## Results for maximum zone-centre phonon frequency without LO shift, Debye temperature and mean nearest-neighbour distance of crystals that contain carbon

The table below lists the maximum zone-centre phonon frequency without LO shift, Debye temperature and mean nearest-neighbour distance of 7 crystals that contain carbon. All values were calculated with PET-OMat-S using UPET.

| crystal | max. phonon at Γ, no LO shift (cm⁻¹) | elastic Debye temperature (K) | mean nearest-neighbour distance (Å) |
|---|---|---|---|
| Hf2Ti4CN (P-3m1) | 633 | 326.4 | 2.351 |
| AlMo4C3 (P6_3/mmc) | 638 | 561.0 | 2.211 |
| AlMoC2 (P-6m2) | 666 | 557.8 | 2.019 |
| Ta5VC6 (C2/m) | 695 | 539.4 | 2.203 |
| ReBC (P6_3mc) | 703 | 589.1 | 1.904 |
| Hf3W3CN5 (P3m1) | 710 | 426.5 | 2.192 |
| Zr2SiC3 (Cm) | 997 | 586.4 | 1.875 |

The highest Debye temperature in the table is found for ReBC (589.1 K), and the lowest Debye temperature for Hf2Ti4CN (326.4 K). A tendency is seen for the mean nearest-neighbour distance to decrease as the Debye temperature increases: crystals with a higher Debye temperature mostly show a smaller mean nearest-neighbour distance. An exception is provided by AlMo4C3 and Hf3W3CN5. The Debye temperature is higher for AlMo4C3, at 561.0 K compared with 426.5 K, yet the mean nearest-neighbour distance of AlMo4C3 is larger, at 2.211 Å compared with 2.192 Å.